Results for crystals that contain tungsten: density and volume per atom

VASP was used with BLYP to calculate the density and volume per atom of 7 crystals that contain tungsten. The table gives the results. The mean atomic mass was worked out from the formula. The calculations did not produce it.

| crystal | structure | density (g/cm³) | volume per atom (Å³) | mean atomic mass (u) |
|---|---|---|---|---|
| WC | WC type | 14.8 | 10.96 | 98 |
| WC | rock salt | 14.8 | 10.96 | 98 |
| WC | Cmmm | 12.7 | 12.76 | 98 |
| WSi2 | I4/mmm | 9.2 | 14.37 | 80 |
| NiPdIrWMo | P3m1 | 13.4 | 15.76 | 127 |
| WGe | rock salt | 11.8 | 18.08 | 128 |
| AuW | zinc blende | 12.2 | 25.98 | 190 |

- Of the crystals listed, 3 contain carbon. Their volume per atom averages 11.56 Å³, against 18.55 Å³ for the others.
- The volume per atom tends to follow the mean atomic mass. It is mostly larger where the mean atomic mass is higher.
- WC (WC type) and WSi2 break the tendency. With 98 u, the mean atomic mass of WC (WC type) is higher than the 80 u of WSi2. Its volume per atom, 10.96 Å³, is smaller than the 14.37 Å³ of WSi2.